What follows are calculated band gaps for 9 crystals that contain zinc. I did the calculations in VASP 6.6.1 at the SCAN level. I should mention that the geometries were relaxed beforehand with PBEsol. I added the mean atomic mass for comparison, but it comes straight from the formula rather than from the calculations.

```json
[
  {"crystal": "ZnPbTe2 (I4/mcm)", "mean atomic mass (u)": 131.9, "band gap (eV)": 0.00},
  {"crystal": "ZnSnTe2 (I4/mcm)", "mean atomic mass (u)": 109.8, "band gap (eV)": 0.00},
  {"crystal": "ZnNiAuPd (F-43m)", "mean atomic mass (u)": 106.9, "band gap (eV)": 0.00},
  {"crystal": "ZnNiAuPd (P4_222)", "mean atomic mass (u)": 106.9, "band gap (eV)": 0.00},
  {"crystal": "MgZn2Te3 (P3m1)", "mean atomic mass (u)": 89.6, "band gap (eV)": 1.75},
  {"crystal": "ZnCdSe2 (P3m1)", "mean atomic mass (u)": 83.9, "band gap (eV)": 1.16},
  {"crystal": "Cu2ZnSnS4 (I-4)", "mean atomic mass (u)": 54.9, "band gap (eV)": 0.42},
  {"crystal": "ScZnCdCuS4 (I-4)", "mean atomic mass (u)": 51.8, "band gap (eV)": 1.97},
  {"crystal": "Na2ZnGeO4 (Pmm2)", "mean atomic mass (u)": 31.0, "band gap (eV)": 0.19}
]
```

As far as I can see, band gap tends to drop as mean atomic mass rises in this set. One case that goes against this is MgZn2Te3 and Na2ZnGeO4: MgZn2Te3 has the higher mean atomic mass of the two (89.6 u against 31.0 u), yet its band gap of 1.75 eV is larger than the 0.19 eV of Na2ZnGeO4.